**Computed Poisson's ratio, transverse speed of sound, density and mean nearest-neighbour distance for a set of crystals that contain potassium**

Listed below are 12 crystals that contain potassium with their Poisson's ratio, transverse speed of sound, density and mean nearest-neighbour distance. All values were computed with PET-MAD-S 1.6 using UPET 0.3.1.

```
crystal	structure	Poisson's ratio	transverse speed of sound (km/s)	density (g/cm³)	mean nearest-neighbour distance (Å)
Rb3KBi8	P-4m2	0.336	1.203	7.385	3.50
KTiTlF6	P3m1	0.316	1.738	4.904	2.09
RbKCu6S4	Cm	0.297	2.131	4.808	2.44
K6Au2Si3Ge5	Pm	0.273	1.790	3.737	2.79
K2Ge2SbP	P3m1	0.258	2.268	3.644	2.84
K6Au2Si5Ge3	Pm	0.299	1.765	3.471	2.77
KBeSb	P6_3/mmc	0.195	2.723	3.384	2.83
CsKTeCl6	F-43m	0.269	1.512	3.058	2.80
CsKClF	P4/mmm	0.292	1.773	2.862	2.99
CsKCl2	Cmcm	0.297	1.615	2.812	3.16
K2SeS2	Cmc2_1	0.246	2.118	2.614	2.65
K8SbP5	Amm2	0.253	2.312	2.225	2.93
```

Rb3KBi8 has the highest Poisson's ratio in the table, 0.336. The lowest is that of KBeSb, 0.195. The table shows a broad inverse relation between transverse speed of sound and Poisson's ratio: a higher transverse speed of sound usually accompanies a lower Poisson's ratio.

An exception is RbKCu6S4: its transverse speed of sound is higher than that of CsKTeCl6 (2.131 km/s against 1.512 km/s), yet its Poisson's ratio is higher (0.297 against 0.269). Within the table, the 3 crystals that contain antimony show a mean Poisson's ratio of 0.235, compared with 0.292 for those that do not.